For 12 crystals that contain sulfur, the mean nearest-neighbour distance and density below were calculated with PBE+D3(BJ) in VASP. The mean atomic mass is not a calculated result. It follows from the formula.

```
crystal       structure  mean nearest-neighbour distance (Å)  density (g/cm³)  mean atomic mass (u)
TiS2             P6_3mc                                2.408            3.357                  37.3
GaS           NiAs type                                2.619            4.737                  50.9
Ti2WMoS8           Pmm2                                2.400            4.939                  52.7
CdSCl            P2_1/m                                2.520            4.464                  60.0
Zr2HfSnS8          P2/m                                2.553            4.612                  61.3
Sn5Se2S8          P-3m1                                2.606            4.830                  67.2
NbWS4                Pm                                2.424            6.290                  67.5
Sn2SeS3            R-3m                                2.605            4.777                  68.8
ReMoSe2S2          C2/m                                2.428            7.697                  84.0
Hf3Se2S4            P-1                                2.561            6.725                  91.3
Hf5Se4S6           P3m1                                2.579            6.865                  93.4
BiSb3Te3Se2S         Cm                                2.867            6.548                 114.7
```

The highest density belongs to ReMoSe2S2, at 7.697 g/cm³, and the lowest density to TiS2, at 3.357 g/cm³. Crystals with a higher density mostly have a higher mean atomic mass. Compare ReMoSe2S2 and BiSb3Te3Se2S: ReMoSe2S2 has the higher density (7.697 g/cm³, 6.548 g/cm³), but the lower mean atomic mass (84.0 u, 114.7 u). Although BiSb3Te3Se2S has heavier atoms than ReMoSe2S2, its volume per atom is 29.1 Å³ against 18.1 Å³. As density is mean atomic mass over volume per atom, this makes BiSb3Te3Se2S the less dense. Those that contain selenium, 6 in all, average 6.240 g/cm³ in density. The remaining crystals average 4.733 g/cm³.